### Computed values for crystals of two elements: elastic constant C11 and shear modulus

The table lists the elastic constant C11 and shear modulus of 12 crystals of two elements. All values were calculated with RPBE in VASP.

| crystal | structure | C11 (GPa) | shear modulus (GPa) |
|---|---|---|---|
| ScSb | rock salt | 137.93 | 33.6 |
| PbS | rock salt | 113.76 | 29.1 |
| GaP | zinc blende | 118.30 | 49.7 |
| GaAs | zinc blende | 88.26 | 37.7 |
| TiO2 | rutile | 238.42 | 105.8 |
| SnO2 | rutile | 192.62 | 80.9 |
| GeTe | rock salt | 133.59 | 38.3 |
| InP | zinc blende | 81.49 | 30.6 |
| SiC | zinc blende | 375.48 | 184.2 |
| ScBi | rock salt | 117.56 | 28.3 |
| PbTe | rock salt | 92.43 | 22.3 |
| WN2 | P-6m2 | 566.84 | 224.1 |

Of all entries, the elastic constant C11 of WN2 is highest (566.84 GPa). That of InP is lowest (81.49 GPa). On the whole, the elastic constant C11 is higher in crystals whose shear modulus is higher. The trend is not without exceptions. Against this tendency, the elastic constant C11 of GaAs (88.26 GPa) is lower than that of ScBi (117.56 GPa), although GaAs has a higher shear modulus (37.7 GPa against 28.3 GPa).